Density of states near the Fermi level and volume per atom of crystals of two elements

Here we look at 19 crystals of two elements. For each of them the table gives the density of states near the Fermi level and volume per atom, calculated with PBE in VASP.

| crystal | structure | DOS within 0.2 eV of the Fermi level (states/eV per atom) | volume per atom (Å³) |
|---|---|---|---|
| Co2Si | P6_3/mmc | 0.93 | 10.7 |
| Nb4N5 | I4/m | 0.21 | 11.3 |
| CrSi | CsCl type | 1.11 | 12.0 |
| NbO2 | I4_1/amd | 0.26 | 12.0 |
| NiRu | CsCl type | 1.19 | 12.4 |
| LiCu2 | I4/mmm | 0.31 | 12.5 |
| CaNi5 | P6/mmm | 1.20 | 13.9 |
| Al3Cu | Cmmm | 0.35 | 15.1 |
| TcW3 | Pm-3n | 0.89 | 15.7 |
| Al7Ag | R-3m | 0.39 | 16.6 |
| TaW2 | I4/mmm | 0.41 | 16.7 |
| Ge3Sn | Fm-3m | 0.53 | 21.5 |
| Ag4Bi | Ccce | 0.32 | 22.0 |
| TiSn | P-3m1 | 0.95 | 24.4 |
| PtSb2 | P-3m1 | 0.58 | 24.6 |
| CuBr2 | P2_1/c | 0.64 | 24.8 |
| TlCd3 | R-3m | 0.35 | 25.4 |
| LiPb | Fd-3m | 0.42 | 25.8 |
| ErLu | WC type | 4.46 | 31.1 |

Knowing the density of states near the Fermi level of a crystal here tells us little about its volume per atom.